Mean nearest-neighbour distance and density of states near the Fermi level of single layers that contain tellurium

Here are 17 single layers that contain tellurium. For each one the table gives the mean nearest-neighbour distance and density of states near the Fermi level. These are calculated values, from PBE runs in GPAW 26.7.0.

| crystal | mean nearest-neighbour distance (Å) | DOS within 0.2 eV of the Fermi level (states/eV per atom) |
|---|---|---|
| TiSnTe2Se2 | 2.67 | 0.324 |
| NbGaTe2Se2 | 2.62 | 0.466 |
| Ta4TeSe | 2.82 | 0.719 |
| SrHfTe6 | 3.09 | 0.382 |
| TiTeSe | 2.65 | 0.424 |
| SnTe2 | 2.97 | 0.493 |
| HfTe2 | 2.90 | 0.236 |
| Nb2Te3Se | 2.71 | 0.767 |
| NbWTe2S2 | 2.54 | 0.613 |
| In4GeSnTe8 | 2.94 | 0.259 |
| Ta2Te3Se | 2.70 | 0.681 |
| ZrSnTe2Se2 | 2.79 | 0.278 |
| TiSnPTe2 | 2.71 | 0.496 |
| AlGa2Sb3Te9 | 2.88 | 0.210 |
| ZrTiTe2Se2 | 2.68 | 0.276 |
| MoTeSe | 2.62 | 0.316 |
| NbWTe4 | 2.75 | 0.667 |

SrHfTe6 has the largest mean nearest-neighbour distance in the table, at 3.09 Å. NbWTe2S2 has the smallest mean nearest-neighbour distance, at 2.54 Å. These crystals show no clear relation between mean nearest-neighbour distance and density of states near the Fermi level. Compare Ta2Te3Se and ZrTiTe2Se2. The mean nearest-neighbour distance is nearly equal, 2.70 Å against 2.68 Å, but the density of states near the Fermi level is not: 0.681 states/eV per atom for Ta2Te3Se, 0.276 states/eV per atom for ZrTiTe2Se2.